**Band gap, transverse speed of sound and static permittivity for a set of crystals that contain sulfur**

The table lists the band gap, transverse speed of sound and static permittivity of 15 crystals that contain sulfur, calculated with PBEsol in the unnamed plane-wave code.

```
crystal	structure	band gap (eV)	transverse speed of sound (km/s)	static relative permittivity
Na2Al2SeS3	C2	3.23	2.12	8
KMg2GaS4	I-42m	2.60	2.52	8
Li2GaInS4	I-4	2.53	2.41	8
Be4SO3	P-43m	2.44	6.35	9
La4TeSO4	Cmmm	2.33	2.17	41
Be4CdSe4S	Imm2	2.22	3.03	9
Lu4S5O	C2	2.18	2.11	19
Mg2Zn2CdS5	Imm2	2.05	2.56	8
Na3Y3Se2S4	P-1	1.99	2.82	14
Ga3InTe2S4	Cm	1.86	1.93	10
Zn2AlAgS4	I-42m	1.82	2.62	9
La2HSeSF	P3m1	1.71	2.90	17
Al2Ag2SeS3	C2	1.62	2.15	9
Y2S3	P-3m1	1.61	2.12	20
Zn5Cd2S7	R3m	1.42	2.49	9
```

No clear relation between transverse speed of sound and static permittivity is apparent in this table. The transverse speed of sound ranges from 1.93 km/s for Ga3InTe2S4 to 6.35 km/s for Be4SO3.